## Calculated density and minimum direct gap for crystals of two elements

Listed here are the density and minimum direct gap of 11 crystals of two elements. All values were obtained from OFR2 calculations run in VASP.

| crystal | structure | density (g/cm³) | minimum direct gap (eV) |
|---|---|---|---|
| SiTe2 | I-42d | 4.756 | 1.57 |
| Na2O | rutile | 2.137 | 1.11 |
| HfO2 | Pca2_1 | 10.696 | 4.67 |
| Rb2O | rutile | 3.481 | 0.32 |
| Li2O | antifluorite | 2.088 | 5.71 |
| AlP | zinc blende | 2.361 | 3.44 |
| CdSe | zinc blende | 5.635 | 0.75 |
| BeTe | zinc blende | 5.073 | 3.78 |
| Al2O3 | R-3c | 3.965 | 6.27 |
| HfSe2 | Pca2_1 | 8.373 | 1.24 |
| HfS2 | Pca2_1 | 6.976 | 1.56 |

The lowest density is obtained for Li2O (2.088 g/cm³) and the highest density for HfO2 (10.696 g/cm³). The values of minimum direct gap show no clear dependence on density here. The series HfO2 10.696 g/cm³, HfS2 6.976 g/cm³, HfSe2 8.373 g/cm³ differs only in one element, taken from successive rows of the same group. No steady trend in density is found along it. The 3 crystals that contain hafnium have a mean density of 8.682 g/cm³. For the remaining crystals it is 3.687 g/cm³.